### Density of states near the Fermi level, maximum atomic spin moment and degree of spin polarisation near the Fermi level of crystals that contain copper

Listed below are the density of states near the Fermi level, maximum atomic spin moment and degree of spin polarisation near the Fermi level of 9 crystals that contain copper. All values were obtained from PBE calculations in Quantum ESPRESSO. Atomic positions and cell parameters were taken from earlier relaxations with PBEsol.

```
crystal	DOS within 0.2 eV of the Fermi level (states/eV per atom)	max. spin moment of an atom (μB)	degree of spin polarisation (%)
CuF2 (P4_2/mnm)	0.434	0.74	98
Mn3Cu3Sb2As (P3m1)	0.494	3.82	25
Mn3Cu3BiSb2 (P3m1)	0.504	3.87	28
Li2FeCuO4 (I-4m2)	0.514	2.67	17
Mn2Cu2BiAs (P4mm)	0.560	3.66	35
CoCu3 (Cmme)	0.574	1.78	47
La2CoCuSb4 (P-4m2)	0.670	0.83	34
Al2Co2Cu (I4/mmm)	0.701	1.31	52
Cu3Ru5 (Im-3m)	1.397	1.16	49
```

Mn3Cu3BiSb2 has the largest maximum atomic spin moment of all entries, 3.87 μB, while CuF2 has the smallest maximum atomic spin moment, 0.74 μB. Crystals with a higher degree of spin polarisation near the Fermi level tend to have a smaller maximum atomic spin moment, although not without exception. Compared with Li2FeCuO4, Mn3Cu3BiSb2 has a higher degree of spin polarisation near the Fermi level (28 % against 17 %) and nevertheless a larger maximum atomic spin moment (3.87 μB against 2.67 μB). The 3 crystals that contain manganese have a mean maximum atomic spin moment of 3.78 μB, compared with 1.42 μB for the others.